# Density, elastic constant C44 and elastic constant C13 of crystals of three elements

Here I have collected density, elastic constant C44 and elastic constant C13 for 11 crystals of three elements. All values were calculated with MACE-MPA-0, using MACE.

\begin{tabular}{lrrrr}
\hline
crystal & structure & density (g/cm³) & C44 (GPa) & C13 (GPa) \\
\hline
NbMo3N4 & P-6m2 & 8.9 & 177.37 & 244 \\
NbWMo2 & P4/mmm & 11.8 & 89.38 & 180 \\
CoRuSi4 & R-3m & 5.4 & 30.07 & 149 \\
Al5CoNi4 & P4/m & 6.0 & 119.40 & 149 \\
Ni2SiGe & Pmm2 & 7.3 & 74.99 & 112 \\
TiNiSi4 & P4/mmm & 4.1 & 89.95 & 107 \\
Si5Ge2C3 & R3m & 3.6 & 36.31 & 85 \\
VFe2N3 & P3m1 & 5.7 & 29.52 & 58 \\
CdSnP2 & R3m & 4.6 & 13.33 & 32 \\
BaMgGa & P4/nmm & 4.0 & 16.57 & 18 \\
NaAlH4 & I-4m2 & 1.3 & 3.62 & 16 \\
\hline
\end{tabular}

- In most pairs of crystals, the one with the higher elastic constant C13 also has the higher density.
- For TiNiSi4 and VFe2N3 the order is different: TiNiSi4 has the higher elastic constant C13 (107 GPa versus 58 GPa), while its density (4.1 g/cm³) is lower than that of VFe2N3 (5.7 g/cm³).
- A further exception is Si5Ge2C3 compared with CdSnP2. Although Si5Ge2C3 has a higher elastic constant C13 (85 GPa versus 32 GPa), its density of 3.6 g/cm³ is lower than the 4.6 g/cm³ found for CdSnP2.